**Films that contain germanium: density of states near the Fermi level and work function**

This page collects the calculated density of states near the Fermi level and work function of 10 films that contain germanium, obtained with AM05 in SIESTA. Relaxation of the structures was done earlier with PBE, not with the method used here.

| crystal | crystal structure | film | DOS within 0.2 eV of the Fermi level (states/eV per atom) | work function (eV) |
|---|---|---|---|---|
| TiSiGe(110) | F222 | 8.5 Å | 0.57 | 3.8 |
| Y2AlGe2Sn(100) | C2/m | 10.4 Å | 0.47 | 2.6 |
| NiPtSiGe(100) | P2_1 | 9.7 Å | 0.46 | 4.6 |
| Ge2Sn(10-11) | P-3m1 | 10.5 Å, H-capped | 0.04 | 4.0 |
| NiSiGe(110) | half-Heusler | 5.9 Å | 0.56 | 4.7 |
| Ni2SiGe(100) | Pmn2_1 | 10.2 Å | 0.39 | 4.4 |
| GePb(110) | zinc blende | 18.2 Å | 0.22 | 4.1 |
| CoNiSiGe(010) | Pmc2_1 | 17.7 Å | 0.39 | 4.0 |
| NiPdSiGe(100) | Pmn2_1 | 6.8 Å | 0.37 | 4.4 |
| HfTiSi2Ge2(110) | F222 | 8.7 Å | 0.53 | 3.7 |

There is no clear link between density of states near the Fermi level and work function here. At 0.57 states/eV per atom, the density of states near the Fermi level of TiSiGe(110) is the highest in the table. At 0.04 states/eV per atom, that of Ge2Sn(10-11) is the lowest.